Table of distance to the site's neighbours and change in volume per atom for antimony-doped crystals

Below are 9 antimony-doped crystals with their distance to the site's neighbours and change in volume per atom. The values come from PBE calculations in CP2K.

| crystal | crystal structure | defect | mean distance to neighbours (Å) | change in volume (%) |
|---|---|---|---|---|
| Si2GeSn | R3m | Sb-doped, cell of 28 atoms | 2.6436 | -0.05 |
| HgCdSe2 | P-4m2 | Sb-doped, +0.5% biaxial strain in the (001) plane, cell of 32 atoms | 2.8260 | 1.26 |
| TaSi2C3 | P3m1 | Sb-doped, cell of 24 atoms | 2.2069 | 1.54 |
| Al5GaAs6 | Pmm2 | Sb-doped, cell of 24 atoms | 2.6301 | 2.14 |
| SiGe7 | P3m1 | Sb-doped, cell of 32 atoms | 2.6720 | 2.26 |
| Si4Ge3Sn | P3m1 | Sb-doped, cell of 32 atoms | 2.6545 | 2.31 |
| Si3Ge4Sn | Amm2 | Sb-doped, cell of 32 atoms | 2.6930 | 2.37 |
| SiGe3 | R3m | Sb-doped, cell of 28 atoms | 2.6800 | 2.90 |
| HfTiSn2S8 | C2/m | Sb-doped, cell of 24 atoms | 2.6272 | 7.28 |

The largest distance to the site's neighbours belongs to Sb-doped HgCdSe2 (2.8260 Å) and the smallest to Sb-doped TaSi2C3 (2.2069 Å). Across this table, the distance to the site's neighbours gives no clear guide to the change in volume per atom.